The following table gives calculated values for the density of states near the Fermi level and Fermi velocity of 11 crystals that contain nickel. The calculations were carried out in Quantum ESPRESSO with LDA. These calculations start from crystal structures that had been relaxed with PBE. Only the mean atomic mass is not a calculated quantity here, as it follows from the formula.

| crystal | structure | DOS within 0.2 eV of the Fermi level (states/eV per atom) | mean atomic mass (u) | mean Fermi velocity (×10⁵ m/s) |
|---|---|---|---|---|
| AlNi | R-3m | 0.40 | 43 | 6.415 |
| NiCuAgSn | F-43m | 0.42 | 87 | 7.923 |
| NiSi | zinc blende | 0.49 | 43 | 8.347 |
| NiSi | P6_3/mmc | 0.51 | 43 | 6.811 |
| CoNiTe2 | P-3m1 | 0.80 | 93 | 3.310 |
| TiZnNi2 | Pmmm | 0.85 | 58 | 3.020 |
| Fe2CoNi | P4mm | 1.08 | 57 | 2.605 |
| NiCuRh | P3m1 | 1.27 | 75 | 2.804 |
| AlCo2Ni | Pmmm | 1.31 | 51 | 1.979 |
| Mn2CoNi | Pmm2 | 1.45 | 57 | 2.091 |
| NiPt | CsCl type | 1.74 | 127 | 3.108 |

There is a general tendency for the Fermi velocity to be lower where the density of states near the Fermi level is higher. The tendency does not hold for every pair. Compare NiPt and Fe2CoNi: NiPt has the higher density of states near the Fermi level (1.74 states/eV per atom against 1.08 states/eV per atom), while its Fermi velocity is higher (3.108 ×10⁵ m/s against 2.605 ×10⁵ m/s). Among these crystals, the density of states near the Fermi level is highest for NiPt and lowest for AlNi, with values of 1.74 states/eV per atom and 0.40 states/eV per atom respectively.